We calculate the maximum zone-centre phonon frequency without LO shift and band gap of 10 crystals that contain oxygen with optB88-vdW, using VASP 6.6.1, and collect the results below.

\begin{tabular}{lrrr}
\hline
crystal & structure & max. phonon at Γ, no LO shift (cm⁻¹) & band gap (eV) \\
\hline
SiO2 & I-42d & 1070.92 & 5.834 \\
ZrO2 & P4\_2/nmc & 632.48 & 4.025 \\
MgO2 & Pa-3 & 851.81 & 3.775 \\
LaAgO2 & R-3m & 562.20 & 2.938 \\
YAlO3 & cubic perovskite & 781.14 & 2.926 \\
Ba2SnO4 & I4/mmm & 590.01 & 2.611 \\
AlCuO2 & P6\_3/mmc & 827.54 & 1.958 \\
SrTiO3 & cubic perovskite & 529.85 & 1.831 \\
Ag2O & antifluorite & 106.56 & 0.000 \\
Cu2O & antifluorite & 83.35 & 0.000 \\
\hline
\end{tabular}

In general, where the band gap is larger, the maximum zone-centre phonon frequency without LO shift is higher too. Compare LaAgO2 and AlCuO2. The band gap of LaAgO2 is larger, 2.938 eV against 1.958 eV, yet its maximum zone-centre phonon frequency without LO shift of 562.20 cm⁻¹ is lower than the 827.54 cm⁻¹ of AlCuO2.